### Table of mean nearest-neighbour distance, Young's modulus and formation energy for a set of crystals that contain indium

The table below lists the mean nearest-neighbour distance, Young's modulus and formation energy of 9 crystals that contain indium, as calculated with SevenNet-l3i5 in SevenNet 0.13.0.

| crystal | structure | mean nearest-neighbour distance (Å) | Young's modulus (GPa) | formation energy (eV/atom) |
|---|---|---|---|---|
| In3SbAs2 | P3m1 | 2.7104 | 45.7 | −0.1781 |
| Al3Ga2InP6 | Cm | 2.3896 | 98.8 | −0.4960 |
| In2SiSnO7 | Cm | 1.8489 | 114.6 | −1.8619 |
| ScInN2 | P4/mmm | 2.3023 | 245.4 | −0.7895 |
| Sc2GaInO6 | P-6m2 | 2.0548 | 162.1 | −2.5318 |
| ScAlGa2In2N6 | Cm | 1.9907 | 161.2 | −0.6140 |
| Al2GaInSb2As2 | Pm | 2.5689 | 56.8 | −0.2486 |
| Sc3In5N8 | P-4 | 2.1354 | 115.6 | −0.5673 |
| Y4AlInN6 | Pmmm | 2.3178 | 205.3 | −1.1787 |

At the upper end of the range, ScInN2 reaches a Young's modulus of 245.4 GPa. At the lower end stands In3SbAs2, with 45.7 GPa. Crystals with a higher formation energy tend to have a lower Young's modulus, although the relation is not strict.

ScInN2 and In2SiSnO7 form an exception: the higher formation energy belongs to ScInN2 (−0.7895 eV/atom, compared with −1.8619 eV/atom), whereas its Young's modulus (245.4 GPa) is higher than that of In2SiSnO7 (114.6 GPa). A distinction can be drawn between the 4 crystals that contain nitrogen, with a mean Young's modulus of 181.9 GPa, and the rest, with 95.6 GPa.